## Films with (001) faces: surface energy, work function and mean nearest-neighbour distance

For 12 films with (001) faces, the table gives surface energy, work function and mean nearest-neighbour distance. The values come from PBE calculations that I run in SIESTA 5.4.2.

```
crystal      crystal structure    film  surface energy (J/m²)  work function (eV)  mean nearest-neighbour distance (Å)
InAuSn(001)               C2/m  11.6 Å                   0.42               3.911                                2.882
CrF2(001)               P2_1/c   7.1 Å                   0.89               4.593                                1.976
NbC(001)             rock salt  13.4 Å                   1.46               3.547                                2.187
AuPt3(001)                C2/c   6.9 Å                   1.58               5.606                                2.754
TiAl2(001)            I4_1/amd  12.1 Å                   1.67               4.004                                2.741
Cu(001)                    fcc  10.7 Å                   1.76               4.375                                2.543
NiSi(001)                 Pnma   8.3 Å                   2.04               4.428                                2.295
VPt2(001)                 Immm  16.9 Å                   2.45               4.886                                2.699
TiSi(001)                 Pnma   5.0 Å                   2.46               4.048                                2.489
TiCu(001)               P4/nmm  17.8 Å                   2.78               3.135                                2.593
TaW2(001)                 Fmmm  13.5 Å                   3.37               4.439                                2.739
W2Mo(001)               I4/mmm  14.2 Å                   4.24               3.387                                2.702
```

- Sorting by work function does not bring the surface energy into any clear order in this set.
- Cu(001) and TaW2(001) have nearly the same work function, 4.375 eV and 4.439 eV, but their surface energy differs clearly: 1.76 J/m² against 3.37 J/m².
- TiCu(001) has the smallest work function, 3.135 eV, and AuPt3(001) the largest, 5.606 eV.